# Crystals of space group I-43m compared by formation energy, density and lattice parameter a

The formation energy, density and lattice parameter a listed here for 10 crystals of space group I-43m are calculated values (PET-MAD-S 1.6, UPET).

| crystal | formation energy (eV/atom) | density (g/cm³) | a (Å) |
|---|---|---|---|
| GaIn3P4 | 0.13 | 5.674 | 6.803 |
| K3SbS4 | -1.09 | 2.630 | 7.740 |
| Na3VSe4 | -1.10 | 3.679 | 7.327 |
| VAg3Se4 | -0.26 | 6.713 | 6.990 |
| Tl3SbS4 | -0.42 | 6.151 | 7.753 |
| Li3SbS4 | -0.87 | 2.837 | 6.819 |
| Cu3SbS4 | 0.21 | 5.200 | 6.553 |
| Na3AsS4 | -0.95 | 2.583 | 7.046 |
| VCu3Se4 | -0.07 | 6.325 | 6.639 |
| Na3SbS4 | -0.96 | 2.891 | 7.156 |

Tl3SbS4 has the largest lattice parameter a in the table (7.753 Å), and Cu3SbS4 has the smallest lattice parameter a (6.553 Å). In this table, a higher formation energy usually comes with a smaller lattice parameter a. Not every pair fits. Although the formation energy of Tl3SbS4 is higher than that of Na3SbS4 (-0.42 eV/atom, -0.96 eV/atom), its lattice parameter a, 7.753 Å, is larger than the 7.156 Å of Na3SbS4. In the series Li3SbS4 6.819 Å, Na3SbS4 7.156 Å, K3SbS4 7.740 Å, where one element moves down its group, the lattice parameter a rises at each step.